Density of states near the Fermi level, degree of spin polarisation near the Fermi level, maximum atomic spin moment and density in a set of crystals of space group Pmm2

Below are the density of states near the Fermi level, degree of spin polarisation near the Fermi level, maximum atomic spin moment and density of 7 crystals of space group Pmm2. We calculated them with PBEsol, using VASP 6.6.1.

```
crystal    DOS within 0.2 eV of the Fermi level (states/eV per atom)  degree of spin polarisation (%)  max. spin moment of an atom (μB)  density (g/cm³)
CrFeCoNi                                                        0.98                             3.62                             2.133            8.912
Ti3TaN4                                                         0.65                             5.85                             0.432            8.016
MnCoNi5Pd                                                       1.37                            35.35                             3.022            9.541
CdNiPd2                                                         0.99                            41.13                             0.343           10.922
CoCu5AgPt                                                       0.79                            58.66                             1.456           11.351
CoCu2Ag                                                         0.88                            61.38                             1.509            9.701
Co2AgSn                                                         1.32                            64.15                             1.307           10.034
```

On the whole, a crystal with a higher density also has a higher degree of spin polarisation near the Fermi level. This is a tendency, not a law. Compare CdNiPd2 and CoCu2Ag. CdNiPd2 has the higher density, 10.922 g/cm³ against 9.701 g/cm³. But its degree of spin polarisation near the Fermi level, 41.13 %, is lower than the 61.38 % of CoCu2Ag.